Below are the longitudinal speed of sound, estimated Vickers hardness and Poisson's ratio of 9 crystals that contain germanium. All values were calculated with PET-OMat-S in UPET 0.3.1.

```
crystal,longitudinal speed of sound (km/s),estimated Vickers hardness (GPa),Poisson's ratio
Si2GeC3 (P6_3mc),10.0,25.13,0.167
Si9Ge (I-4),7.9,8.93,0.216
Si9GeSn2 (Cm),6.3,6.99,0.234
Ge3Sn3N8 (R3),5.7,8.45,0.302
Si2Ge3Sn (Cm),5.0,6.08,0.224
Ge12SnC3 (Pm),4.8,6.07,0.265
SiGe3Sn3C (R3m),4.4,4.83,0.273
Ge3Sn (Cm),4.2,4.97,0.226
SiGe2Sn3C2 (Cmm2),4.1,2.51,0.392
```

On the whole, the estimated Vickers hardness rose with the longitudinal speed of sound, though not in every case. One exception was Si9GeSn2: its longitudinal speed of sound was higher than that of Ge3Sn3N8 (6.3 km/s against 5.7 km/s), yet its estimated Vickers hardness was lower (6.99 GPa against 8.45 GPa). The lowest longitudinal speed of sound in the table belonged to SiGe2Sn3C2 (4.1 km/s), the highest to Si2GeC3 (10.0 km/s).